# A table of change in volume per atom, maximum gap near the Fermi level and distance to the site's neighbours for gallium-doped crystals

All the values in the table below come from calculations, not measurements: r2SCAN in the unnamed code was used to work out the change in volume per atom, maximum gap near the Fermi level and distance to the site's neighbours of 12 gallium-doped crystals.

```
crystal   crystal structure                      defect  change in volume (%)  max. gap near the Fermi level (eV)  mean distance to neighbours (Å)
Si3As4                 P31c  Ga-doped, cell of 28 atoms                   0.5                                0.37                            2.456
Si3Ge4Sn              P-43m  Ga-doped, cell of 32 atoms                  -1.5                                0.54                            2.417
ZnHgS2               P6_3mc  Ga-doped, cell of 32 atoms                  -0.4                                0.65                            2.321
Ag2GeS3              Cmc2_1  Ga-doped, cell of 36 atoms                  -0.5                                0.95                            2.291
Mg3ZnO4               Pm-3m  Ga-doped, cell of 32 atoms                   2.0                                2.47                            2.128
Sr4SnO6                R-3c  Ga-doped, cell of 44 atoms                  -1.1                                3.63                            2.047
SiC                    C2/m  Ga-doped, cell of 72 atoms                   0.2                                0.28                            2.042
AlAgO2                 R-3m  Ga-doped, cell of 28 atoms                   1.2                                1.77                            1.982
LiAlO2             P4_12_12  Ga-doped, cell of 32 atoms                   0.9                                5.24                            1.838
SnSiO4               C222_1  Ga-doped, cell of 24 atoms                  -1.0                                3.61                            1.824
SiO2                   Ibam  Ga-doped, cell of 54 atoms                   1.2                                5.95                            1.800
CsCSN                  Pnma  Ga-doped, cell of 32 atoms                   2.2                                2.06                            1.778
```

There is a tendency here: the larger the maximum gap near the Fermi level, the smaller the distance to the site's neighbours. It does not hold for every pair. Compared with Ga-doped SiC, Ga-doped ZnHgS2 has the larger maximum gap near the Fermi level (0.65 eV against 0.28 eV), yet its distance to the site's neighbours of 2.321 Å is larger than the 2.042 Å of Ga-doped SiC. Of the crystals in the table, Ga-doped Si3As4 has the largest distance to the site's neighbours, at 2.456 Å, and Ga-doped CsCSN has the smallest, at 1.778 Å.